**Worked example: lattice parameter a and density of crystals of space group Imm2 that contain antimony**

For this exercise we calculated the lattice parameter a and density of 7 crystals of space group Imm2 that contain antimony with WC, using GPAW, and collected the results in the table.

```
crystal     a (Å)  density (g/cm³)
GaIn2Sb2As   4.41              5.6
GaIn2BiSb2   4.56              6.2
GaIn2Sb2P    4.35              5.4
Ga3Sb2P      4.18              5.2
B3SbAs2      3.48              5.6
B3SbP2       3.35              4.5
GaIn2Sb3     4.51              5.7
```

Crystals with a larger lattice parameter a mostly have a higher density as well, although this is a tendency rather than a strict rule. Compare GaIn2Sb2P with B3SbAs2. Although GaIn2Sb2P has the larger lattice parameter a of the two (4.35 Å against 3.48 Å), its density of 5.4 g/cm³ is lower than the 5.6 g/cm³ of B3SbAs2. Averaged over the 4 crystals that contain indium, the lattice parameter a is 4.46 Å. For the remaining crystals the average is 3.67 Å. Of the crystals in the table, GaIn2BiSb2 has the largest lattice parameter a, 4.56 Å, and B3SbP2 has the smallest, 3.35 Å.